Table of band gaps, crystals of two elements

Calculations with rev-vdW-DF2 in CP2K 2026.2 were carried out for 7 crystals of two elements. The table gives the resulting band gaps. The structures used here are those obtained from a relaxation with PBE+D3(BJ). Unlike the other columns, the mean atomic mass is not obtained from the calculations but from the composition.

\begin{tabular}{lrr}
\hline
crystal & band gap (eV) & mean atomic mass (u) \\
\hline
WS2 (P6\_3/mmc) & 0.849 & 83 \\
WSe2 (P6\_3/mmc) & 0.831 & 114 \\
MoSe2 (R3m) & 0.730 & 85 \\
GaSe (P-6m2) & 0.618 & 74 \\
IrS2 (Pa-3) & 0.000 & 85 \\
NbS2 (R3m) & 0.000 & 52 \\
TaSe2 (CdI2 type) & 0.000 & 113 \\
\hline
\end{tabular}

Within this set, the mean atomic mass shows no evident dependence on the band gap.